Each row is one of 11 crystals of four elements. The columns give the minimum direct gap and volume per atom. These are calculated values, obtained with r2SCAN in VASP.

```
crystal,structure,minimum direct gap (eV),volume per atom (Å³)
Zn2SiH2O5,Imm2,4.008,11.502
K2TaVO6,P4/mmm,0.909,11.921
ScAl3In2N6,P3m1,1.111,12.794
KYZr2O6,P4/mmm,3.572,13.753
La2ScBiO6,Fm-3m,0.435,15.362
NaAuC2N2,R-3,1.784,17.276
LaNbPb2O6,Pmm2,2.369,17.455
AlGaAsP,R3m,1.675,21.569
Na4ZnCdS4,I222,2.645,22.318
Hf2Sn2SeS7,Cm,0.607,23.851
Cs2Sr2BrCl5,I4/mmm,5.414,37.399
```

The minimum direct gap is largest for Cs2Sr2BrCl5 and smallest for La2ScBiO6. The values are 5.414 eV and 0.435 eV. In this table, the volume per atom says little about the minimum direct gap.